Calculations with r2SCAN in VASP 6.6.1 gave the maximum shift of a host atom and density of states near the Fermi level listed here for 8 carbon vacancies in crystals that contain carbon.

```
crystal	crystal structure	defect	max. shift of a host atom (Å)	DOS within 0.4 eV of the Fermi level (states/eV per atom)
Si5GeC4	Imm2	C vacancy (site 1 of 2), cell of 29 atoms	0.51	0.10
YB2C2	P4/mbm	C vacancy, cell of 29 atoms	0.59	0.17
ZrHfC2	P4/mmm	C vacancy (next to 4 Hf and 2 Zr), cell of 31 atoms	0.09	0.18
Zr2HfAlC4	Pmmm	C vacancy (next to 2 Al, 2 Hf and 2 Zr), cell of 31 atoms	0.24	0.21
Ta3NbC4	I4/mmm	C vacancy (next to 1 Nb and 5 Ta), cell of 31 atoms	0.06	0.31
TaSiC2	R3m	C vacancy (next to 3 Si and 1 Ta), cell of 27 atoms	0.37	0.33
TaNb2C3	I4/mmm	C vacancy (next to 2 Nb and 4 Ta), cell of 29 atoms	0.10	0.36
HfNbAlC	P-3m1	C vacancy (next to 6 Nb), cell of 31 atoms	0.02	0.44
```

A higher density of states near the Fermi level tended to go with a smaller maximum shift of a host atom. The C vacancy in TaSiC2 and the C vacancy in ZrHfC2 went against this. The C vacancy in TaSiC2 had the higher density of states near the Fermi level, 0.33 states/eV per atom against 0.18 states/eV per atom, but its maximum shift of a host atom, 0.37 Å, was larger than the 0.09 Å of the C vacancy in ZrHfC2.